The mean nearest-neighbour distance, surface energy and work function of films with (001) faces that contain palladium

Here we report calculated mean nearest-neighbour distance, surface energy and work function for 10 films with (001) faces that contain palladium. All values come from r2SCAN calculations run in VASP.

```
crystal       crystal structure    film  mean nearest-neighbour distance (Å)  surface energy (J/m²)  work function (eV)
PdF2(001)                rutile   8.7 Å                                2.000                    0.6                 5.4
Pd4S(001)               P-42_1c  11.1 Å                                2.303                    1.4                 4.7
Pd4Se(001)              P-42_1c   5.6 Å                                2.403                    1.1                 5.0
Ni4Pd(001)                 C2/m  10.6 Å                                2.437                    2.6                 4.4
PdPtAs4(001)             P2_1/c   9.0 Å                                2.441                    1.1                 5.1
PdAs2(001)                 Pa-3   9.0 Å                                2.445                    0.9                 5.1
PdSe2(001)                 Pa-3  12.5 Å                                2.452                    0.3                 5.0
HfPdSi(001)                Pnma  15.1 Å                                2.556                    2.5                 3.8
Pd(001)                   Fd-3m   8.4 Å                                2.629                    1.6                 4.9
PdSn(001)                  Pnma  12.6 Å                                2.668                    1.1                 4.3
```

- Broadly, where the surface energy is higher, the work function is smaller.
- Pd(001) and PdSn(001) run against this pattern. Pd(001) has the higher surface energy (1.6 J/m² vs. 1.1 J/m²), and still its work function, 4.9 eV, is larger than the 4.3 eV found for PdSn(001).
- At the top end of the work function values sits PdF2(001) with 5.4 eV. At the bottom end is HfPdSi(001) with 3.8 eV.